In this exercise we examine 16 films with (100) faces that contain tin. The table reports their mean nearest-neighbour distance and work function, each calculated with PBE as implemented in VASP 6.6.1.

```
crystal          crystal structure                     film  mean nearest-neighbour distance (Å)  work function (eV)
Ni2CuSn(100)                  Ama2                    6.5 Å                                2.575                 4.6
PdSn(100)                     Pnma                   12.3 Å                                2.705                 4.3
Ge4Sn3Pb(100)                    –  11 Å, Pb at the surface                                2.764                 3.8
SnSb(100)                   P4/mmm                    9.3 Å                                3.036                 4.1
AuSn2(100)                    Pbca                    3.5 Å                                2.734                 4.4
BaSn(100)                     Cmcm                    8.1 Å                                3.290                 3.1
LaCu2Sn2(100)               P4/nmm                    6.8 Å                                2.762                 4.0
IrSnO4(100)                   Cmmm                    6.6 Å                                1.979                 6.1
HfSnO4(100)                   Cmmm                    3.4 Å                                2.055                 6.1
SnSiO4(100)                     C2                   10.0 Å                                1.740                 6.9
LaPdRuSn2(100)               I-4m2                    6.7 Å                                2.694                 3.5
In2SnBi3(100)                    –   9 Å, In at the surface                                3.156                 4.1
Na2Fe2SnAs(100)                  –   8 Å, Sn at the surface                                2.577                 3.5
CuAgAu2Sn2(100)               Immm                    8.1 Å                                2.725                 4.4
AuSn2Pb2(100)                 Aea2                   13.9 Å                                2.879                 3.9
CoNi3Si3Sn(100)                  –   8 Å, Sn at the surface                                2.307                 4.6
```

The mean nearest-neighbour distance is largest for BaSn(100), which reaches 3.290 Å, and smallest for SnSiO4(100), which has 1.740 Å. On the whole, crystals with a larger mean nearest-neighbour distance have a smaller work function. Consider, as a counterexample, SnSb(100) and LaPdRuSn2(100). The mean nearest-neighbour distance is 3.036 Å for SnSb(100) and 2.694 Å for LaPdRuSn2(100), whereas the work function is 4.1 eV and 3.5 eV, so the work function of SnSb(100) is larger despite its larger mean nearest-neighbour distance.